Calculated values of maximum gap near the Fermi level and maximum atomic spin moment are given for 16 point defects in crystals that contain oxygen. All calculations were carried out in VASP 6.6.1 at the r2SCAN level.

| crystal | crystal structure | defect | max. gap near the Fermi level (eV) | max. spin moment of an atom (μB) |
|---|---|---|---|---|
| TaInO4 | P2/c | 3.12% P | 1.425 | 0.35 |
| MgZnO2 | I-42d | 25% Li, +0.75% biaxial strain in the (001) plane | 2.998 | 0.14 |
| ZnCu2O4 | I4_1/a | Zn-on-Cu antisite, cell of 28 atoms | 0.322 | 0.17 |
| AgCNO | R3m | H interstitial, cell of 33 atoms | 1.449 | 0.30 |
| YAlO3 | R32 | 4.17% N | 2.752 | 0.53 |
| AlGa2InO6 | R3 | In vacancy, cell of 39 atoms | 2.463 | 0.58 |
| WPbO4 | P2_13 | V-doped, cell of 24 atoms | 3.845 | 0.35 |
| MgZn2O3 | P2_1/m | Li-doped, cell of 24 atoms | 2.684 | 0.10 |
| Mg2ZrO4 | I-42d | 3.12% N | 2.125 | 0.56 |
| ZrHf3O8 | Amm2 | Y-doped, cell of 24 atoms | 3.858 | 0.40 |
| CaAl2O4 | P2_1/m | Sc-doped, cell of 28 atoms | 4.693 | 0.70 |
| Zr3HfO8 | Amm2 | Y-doped, cell of 24 atoms | 4.638 | 0.11 |
| HfO2 | P4_2/nmc | Hf vacancy, cell of 23 atoms | 3.029 | 0.67 |
| Ga3InO6 | Cm | N-doped, cell of 30 atoms | 2.259 | 0.62 |
| Y2O3 | P-3m1 | Ba-doped, cell of 45 atoms | 4.628 | 0.12 |
| LuVO4 | I4_1/a | Ge-doped, cell of 24 atoms | 2.767 | 0.12 |

No tendency linking the maximum atomic spin moment to the maximum gap near the Fermi level could be identified from these data.